### Volume per atom and band gap for a set of crystals that contain calcium

The table below lists the volume per atom and band gap of 6 crystals that contain calcium, as calculated with r2SCAN+SOC in the unnamed code. No calculation is needed for the mean atomic mass, which is determined by the formula of each crystal.

```
crystal,structure,volume per atom (Å³),mean atomic mass (u),band gap (eV)
CaPbF4,P4/mmm,15.303,54,4.52
CaHfO3,cubic perovskite,13.586,53,4.23
Ba2CaTeO6,Fm-3m,14.868,54,4.17
CaTe,NiAs type,32.800,84,1.79
CaRu4Sn6,I-42m,21.219,105,0.00
CaIn2,P6_3/mmc,26.983,90,0.00
```

The volume per atom ranges from 13.586 Å³ for CaHfO3 to 32.800 Å³ for CaTe. Crystals with a larger volume per atom are generally found to have a higher mean atomic mass as well, although the trend is not followed in every case. If CaTe is compared with CaRu4Sn6, the tendency is seen to be reversed. The volume per atom of CaTe (32.800 Å³) is larger than that of CaRu4Sn6 (21.219 Å³), whereas its mean atomic mass (84 u) is lower than that of CaRu4Sn6 (105 u).